Computed volume per atom, formation energy, density and density of states near the Fermi level for crystals that contain cobalt

The entries in the table are the volume per atom, formation energy, density and density of states near the Fermi level of 7 crystals that contain cobalt, computed with PBE in VASP 6.6.1.

```
crystal     structure  volume per atom (Å³)  formation energy (eV/atom)  density (g/cm³)  DOS within 0.2 eV of the Fermi level (states/eV per atom)
TiCo3Ir3Mo         Pm                13.161                      -0.359             14.2                                                       0.73
Co3PdSi4           Pm                12.534                      -0.522              6.6                                                       0.35
Co2PtSi6       I4/mmm                13.893                      -0.469              6.4                                                       0.29
Al4CoCu        P4/mmm                15.649                      -0.224              4.1                                                       0.50
Fe3CoNi2         Pmmm                11.307                      -0.023              8.4                                                       0.89
CoRu5Mo2         Amm2                13.819                      -0.051             11.4                                                       0.89
Fe2Co3Pd         P3m1                12.142                       0.091              9.0                                                       1.00
```

If the crystals are compared in pairs, the one with the higher formation energy mostly has the higher density of states near the Fermi level too. Co2PtSi6 and Co3PdSi4 show that the rule can fail. The formation energy is higher for Co2PtSi6 (-0.469 eV/atom) than for Co3PdSi4 (-0.522 eV/atom), whereas the density of states near the Fermi level is lower for Co2PtSi6 (0.29 states/eV per atom) than for Co3PdSi4 (0.35 states/eV per atom). Of the crystals listed, Fe2Co3Pd has the highest formation energy, 0.091 eV/atom, and Co3PdSi4 the lowest, -0.522 eV/atom.